Here I collect 15 crystals that contain calcium and give their volume per atom, formation energy, minimum optical phonon frequency and density, each calculated with MACE-MPA-0 using MACE.

| crystal | structure | volume per atom (Å³) | formation energy (eV/atom) | min. optical phonon at Γ (cm⁻¹) | density (g/cm³) |
|---|---|---|---|---|---|
| BaCaZr2O6 | Cmcm | 14.494 | -3.354 | 56 | 5.222 |
| CaLa3As3S | P-6m2 | 32.921 | -1.411 | 47 | 4.499 |
| CaCdSnH2 | P3m1 | 18.043 | -0.221 | -44 | 5.029 |
| CaZrO3 | Cm | 13.499 | -3.316 | -49 | 4.411 |
| Ca3ZnO4 | Cmmm | 13.132 | -2.637 | -60 | 3.945 |
| CaCdSn6S8 | P-42m | 32.532 | -0.454 | -63 | 3.577 |
| Ba2CaSn3O9 | Amm2 | 14.269 | -2.295 | -124 | 6.322 |
| Ca2ZnCdO4 | Pmm2 | 12.971 | -2.167 | -134 | 5.152 |
| Ca2HfSnO6 | P4/mmm | 13.616 | -2.818 | -149 | 5.773 |
| BaCa2Ti3O9 | Cmmm | 12.208 | -3.222 | -154 | 4.580 |
| CaLaTa2O6 | Fm-3m | 13.232 | -2.915 | -173 | 7.992 |
| BaSrCaMgSn2O8 | P3m1 | 15.567 | -2.337 | -178 | 4.989 |
| Ca2ZrHfO6 | R3m | 14.416 | -3.366 | -200 | 5.136 |
| Ca2LiBiO4 | P4/mmm | 15.032 | -1.921 | -207 | 4.972 |
| SrCa2IrO6 | Fm-3m | 15.168 | -1.955 | -234 | 4.992 |

I find the highest minimum optical phonon frequency for BaCaZr2O6, 56 cm⁻¹, and the lowest for SrCa2IrO6, -234 cm⁻¹. The minimum optical phonon frequency and the density do not appear to be related in any clear way here. Averaged over the 12 crystals that contain oxygen, the minimum optical phonon frequency is -134 cm⁻¹, compared with -20 cm⁻¹ for the remaining crystals.

Where you see a negative phonon frequency in the table, read it as an imaginary frequency. It shows that the structure is not stable in this form.